Computed defect formation energy, maximum shift of a host atom and outward shift of the neighbours for point defects in crystals that contain germanium

I calculated the defect formation energy, maximum shift of a host atom and outward shift of the neighbours of 18 point defects in crystals that contain germanium with LDA, using GPAW, and collect the results in the table below.

| crystal | crystal structure | defect | defect formation energy (eV) | max. shift of a host atom (Å) | mean outward shift of neighbours (Å) |
|---|---|---|---|---|---|
| GeO2 | P4_2/mnm | Ge vacancy, cell of 23 atoms | 6.277 | 0.1 | 0.059 |
| Si9Ge | R3m | Si vacancy (site 4 of 9), cell of 29 atoms | 3.473 | 0.5 | -0.282 |
| Si11Ge | P3m1 | Ge vacancy, cell of 47 atoms | 3.421 | 0.4 | -0.337 |
| Si5Ge3 | Cm | Ge vacancy (next to 1 Ge and 3 Si), cell of 31 atoms | 2.865 | 0.6 | -0.270 |
| Y2Ti2SiGe | P4mm | Ti vacancy, cell of 23 atoms | 2.616 | 0.1 | -0.025 |
| SiGe3Se4S4 | P1 | Ge vacancy (site 1 of 3), cell of 35 atoms | 2.594 | 1.6 | -0.550 |
| SiGe4 | C2/m | Si vacancy, cell of 29 atoms | 2.526 | 0.5 | -0.354 |
| GeSn | P3m1 | Sn vacancy (site 1 of 4), cell of 31 atoms | 2.372 | 0.4 | -0.369 |
| Si2GeSn | P-4m2 | Si vacancy, +2.4% biaxial strain in the (001) plane, cell of 31 atoms | 2.051 | 0.4 | -0.225 |
| Nb3Ge | Pm-3n | Nb vacancy, cell of 31 atoms | 1.991 | 0.2 | -0.001 |
| V3Ge | Pm-3n | Ge-on-V antisite, cell of 32 atoms | 1.780 | 0.1 | 0.045 |
| Si2Ge5C | P3m1 | Si vacancy (next to 4 Ge), −0.5% biaxial strain in the (0001) plane, cell of 31 atoms | 1.556 | 0.5 | -0.347 |
| Si2Ge3C | P3m1 | C-on-Si antisite (site 1 of 2), cell of 24 atoms | 1.143 | 0.3 | -0.279 |
| SiGe7 | R3 | Si vacancy, cell of 31 atoms | 0.838 | 1.1 | -0.382 |
| Si2GeC | R3m | Ge-on-C antisite (site 1 of 2), cell of 32 atoms | 0.627 | 0.6 | 0.289 |
| Si3Ge2C | P3m1 | Ge-on-Si antisite (next to 3 C and 1 Ge), cell of 24 atoms | -0.006 | 0.2 | 0.138 |
| Si2Ge | P3m1 | Si-on-Ge antisite (site 2 of 4), cell of 48 atoms | -0.066 | 0.0 | -0.032 |
| Ge3Sn | P3m1 | Ge-on-Sn antisite (site 1 of 2), cell of 32 atoms | -0.333 | 0.2 | -0.124 |

The defect formation energy and the outward shift of the neighbours show no consistent relation across these crystals. Averaged over the 4 crystals that contain carbon, the defect formation energy is 0.830 eV. For the other crystals the mean is 2.315 eV.

The defects considered here carry no charge. Their energies are referenced to the pure elements, with which atoms are exchanged.